## Computed values of volume per atom, formation energy and density for crystals that contain gold

My calculations with PBE in VASP 6.6.1 gave the volume per atom, formation energy and density of the 8 crystals that contain gold shown in the table. The column with the mean atomic mass only depends on the formula, so it is not a calculated result.

```
crystal            volume per atom (Å³)  formation energy (eV/atom)  density (g/cm³)  mean atomic mass (u)
Cs2Au2I5Br (Fmm2)                  43.7                     -0.8716              5.2                137.42
RbKAu2 (Heusler)                   34.8                     -0.2755              6.2                129.63
ScAuTeS (R3m)                      27.8                     -0.7255              6.0                100.40
KNa3Au8 (P3m1)                     21.7                     -0.3360             10.8                140.32
Au4SiPbP4 (Amm2)                   20.8                     -0.0347              9.2                114.71
ScAuSi (P-62m)                     17.6                     -0.7629              8.5                 90.00
ScAuC (P6_3mc)                     15.3                      0.0890              9.2                 84.65
Mn6AuIr (P-6m2)                    12.0                     -0.0152             12.4                 89.85
```

At the top of the range for volume per atom is Cs2Au2I5Br with 43.7 Å³, and at the bottom is Mn6AuIr with 12.0 Å³. When I compared the volume per atom with the density, a larger volume per atom was most of the time linked to a lower density. An example that breaks the pattern is KNa3Au8 compared with ScAuSi. Its volume per atom (21.7 Å³) is larger than that of ScAuSi (17.6 Å³), and still its density (10.8 g/cm³) is higher than the 8.5 g/cm³ of ScAuSi. I found that KNa3Au8 is the denser crystal even though its atoms take up more room than those of ScAuSi. This is because the mean atomic mass of KNa3Au8 is 140.32 u, while that of ScAuSi is 90.00 u. As density is mean atomic mass over volume per atom, the heavier atoms are the reason.